### Calculated density and lattice parameter c of crystals of space group I2_12_12_1 that contain nitrogen

We calculated the density and lattice parameter c of 6 crystals of space group I2_12_12_1 that contain nitrogen with PET-OMat-S. The calculations were run in UPET 0.3.1. The results are in the table. The mean atomic mass is fixed by the formula. The calculations do not change it.

```
crystal   mean atomic mass (u)  density (g/cm³)   c (Å)
GaInAsN                  68.37              5.9  10.596
GaSbAsN                  70.10              5.7  11.486
AlGaAsN                  46.41              4.7   9.920
AlGaPN                   35.42              3.8   9.764
AlBPN                    20.69              3.0   9.352
MgZnC2N4                 21.22              2.5   9.125
```

There is a trend in the table. Crystals with a higher mean atomic mass tend to have a larger lattice parameter c. An exception is MgZnC2N4. Its mean atomic mass is higher than that of AlBPN, at 21.22 u against 20.69 u. Its lattice parameter c is smaller, though, at 9.125 Å against 9.352 Å. The largest lattice parameter c belongs to GaSbAsN, with 11.486 Å. The smallest lattice parameter c belongs to MgZnC2N4, with 9.125 Å. Taking only the 3 crystals that contain arsenic, the mean lattice parameter c is 10.667 Å. Taking all the others, it is 9.414 Å.